# Calculated band gap, density and formation energy: crystals of space group C2/m that contain iodine

Calculations with r2SCAN in VASP 6.6.1 gave band gap, density and formation energy for 9 crystals of space group C2/m that contain iodine. The table collects the results.

| crystal | band gap (eV) | density (g/cm³) | formation energy (eV/atom) |
|---|---|---|---|
| Bi4PIO4 | 0.74 | 8.734 | -0.91 |
| SrTl2PbI6 | 2.81 | 5.657 | -1.27 |
| RbAuI3 | 0.84 | 5.222 | -0.93 |
| CdBiS2I | 1.90 | 6.181 | -0.63 |
| LiAgBi2I8 | 1.21 | 5.395 | -0.78 |
| Rb12IBr10Cl | 4.50 | 3.871 | -2.05 |
| Ta2I | 0.00 | 12.604 | 0.49 |
| Ca2I3Br | 4.07 | 3.764 | -2.09 |
| KTlPb2I6 | 2.62 | 5.534 | -1.10 |

The formation energy ranges from -2.09 eV/atom for Ca2I3Br to 0.49 eV/atom for Ta2I. The table shows a tendency. As the band gap grows, the formation energy mostly falls. Compare CdBiS2I with Bi4PIO4. The band gap of CdBiS2I is larger: 1.90 eV against 0.74 eV. The formation energy of CdBiS2I is higher: -0.63 eV/atom against -0.91 eV/atom.